Notes on crystals that contain phosphorus: volume per atom, band gap and effective hole mass

This table lists the volume per atom, band gap and effective hole mass of 10 crystals that contain phosphorus. All values were calculated with OFR2 in VASP 6.6.1.

| crystal | structure | volume per atom (Å³) | band gap (eV) | hole mass (mₑ) |
|---|---|---|---|---|
| InP | wurtzite | 25.4 | 0.817 | 0.18 |
| B2PN | Pmn2_1 | 8.7 | 0.475 | 0.37 |
| CsMg4As2P | P4/mmm | 25.5 | 1.419 | 1.08 |
| RbMg4As2P | P4/mmm | 24.6 | 1.360 | 0.74 |
| AlCdPS | R3m | 22.2 | 2.000 | 0.36 |
| CsNa2P | Heusler | 26.3 | 1.120 | 0.34 |
| KMg4As2P | P4/mmm | 24.0 | 1.261 | 0.64 |
| Ga3BP2N2 | P-4m2 | 13.4 | 0.304 | 0.24 |
| ScCdPS | R3m | 25.2 | 1.982 | 1.81 |
| Be2SiGeAs2P2 | P1 | 18.1 | 0.791 | 0.27 |

Of all crystals here, AlCdPS has the largest band gap: 2.000 eV. Ga3BP2N2 has the smallest band gap: 0.304 eV. Crystals with a larger effective hole mass tend to have a larger band gap as well. The tendency does not always hold. For RbMg4As2P the effective hole mass is 0.74 mₑ, for AlCdPS it is 0.36 mₑ. The band gap of RbMg4As2P is 1.360 eV, which is smaller than the 2.000 eV of AlCdPS.